## How crystals that contain nitrogen compare in density and volume per atom

What follows are the calculated density and volume per atom of 9 crystals that contain nitrogen. The method was PBE, and the program was VASP. The mean atomic mass is not a computed result. It follows directly from each formula.

```
crystal  structure  mean atomic mass (u)  density (g/cm³)  volume per atom (Å³)
Al2BN3        Imm2                    18              3.3                  8.99
Mg5SiN2     P6/mmm                    22              2.1                 17.91
GaAlN2         R3m                    31              4.6                 11.20
LiGeN         Pmmm                    31              3.0                 17.13
MgSnN       P4/mmm                    52              5.6                 15.46
In2SbN3       I4mm                    66              6.9                 15.80
ZrTa2N4     P4/mmm                    73             10.2                 11.85
La2AsN      P4/mmm                    92              6.2                 24.74
RbTl2N        Amm2                   127              5.8                 36.20
```

As a rule, the mean atomic mass is higher where the density is higher. In2SbN3 and RbTl2N go against this tendency. In2SbN3 has the higher density, 6.9 g/cm³ against 5.8 g/cm³. Yet its mean atomic mass is lower, 66 u against 127 u. One might expect RbTl2N to be denser, since its atoms weigh more. It is not. Its atoms occupy 36.20 Å³ each, compared with 15.80 Å³ in In2SbN3. That larger volume is the whole explanation.